### A table of elastic constant C44, longitudinal speed of sound and band gap for crystals of four elements

The table below lists the elastic constant C44, longitudinal speed of sound and band gap of 10 crystals of four elements. All values were calculated with PBEsol using the unnamed plane-wave code.

```
crystal     structure  C44 (GPa)  longitudinal speed of sound (km/s)  band gap (eV)
TaAlCuAg         P4mm     105.42                                 4.9            0.0
ZrHfNb2N4        P3m1     143.96                                 7.4            0.0
Hg5TeSeS3         R3m      11.69                                 3.0            0.0
Al3GaInAs5        R3m      32.41                                 5.1            0.5
Y2GaInO6        P-6m2      79.76                                 6.6            2.3
ScAlSb2O6         R3m      23.59                                 5.4            3.1
Mg2AlCuTe4      I-42m      19.91                                 3.8            1.4
TiNbMoC2          R3m     105.25                                 7.7            0.0
AlAgRhRu        F-43m     116.38                                 5.5            0.0
Ga4GeSb2Se      I-42m      38.53                                 4.2            0.0
```

There is a tendency in the table for the longitudinal speed of sound to be higher where the elastic constant C44 is higher. TaAlCuAg and Y2GaInO6 are one example that goes against this tendency. TaAlCuAg has the higher elastic constant C44 (105.42 GPa against 79.76 GPa), but its longitudinal speed of sound is lower: 4.9 km/s against 6.6 km/s. A further exception is AlAgRhRu compared with TiNbMoC2: its elastic constant C44 is higher (116.38 GPa against 105.25 GPa), yet its longitudinal speed of sound is lower (5.5 km/s against 7.7 km/s). The elastic constant C44 is almost the same for TaAlCuAg and TiNbMoC2, at 105.42 GPa and 105.25 GPa. Their longitudinal speeds of sound, 4.9 km/s and 7.7 km/s, differ clearly. Of all the crystals listed, ZrHfNb2N4 has the highest elastic constant C44, at 143.96 GPa. The lowest elastic constant C44 belongs to Hg5TeSeS3, at 11.69 GPa.

It should be kept in mind that these calculations say nothing about whether every crystal here can be made. Some are known only as calculated structures.